# Crystals of three elements compared by minimum direct gap and effective hole mass

The table lists the minimum direct gap and effective hole mass of 8 crystals of three elements, calculated with AM05 in ABINIT. Structure relaxation had been done beforehand with PBEsol. Unlike the other values, the mean atomic mass comes directly from the formula.

```
crystal  structure  minimum direct gap (eV)  mean atomic mass (u)  hole mass (mₑ)
AlB2As3       Imm2                      0.7                 45.56           0.243
SrTiN2      P4/nmm                      0.7                 40.88           0.347
LiBeSb      P4/nmm                      0.8                 45.90           0.224
InBN2        P-4m2                      0.9                 38.41           0.315
B4AsP3       I-42m                      1.3                 26.39           0.275
LiNbO2    P6_3/mmc                      1.7                 32.96           0.640
SiGe3C4      P-43m                      1.7                 36.75           0.461
MgZnO2          Pm                      1.8                 30.42           0.935
```

No crystal in the table exceeds the effective hole mass of MgZnO2, 0.935 mₑ, and none falls below that of LiBeSb, 0.224 mₑ. Most crystals with a larger effective hole mass also have a larger minimum direct gap, with some exceptions. The trend does not always hold. SrTiN2 has a larger effective hole mass than B4AsP3 (0.347 mₑ against 0.275 mₑ), yet its minimum direct gap is smaller: 0.7 eV compared with 1.3 eV.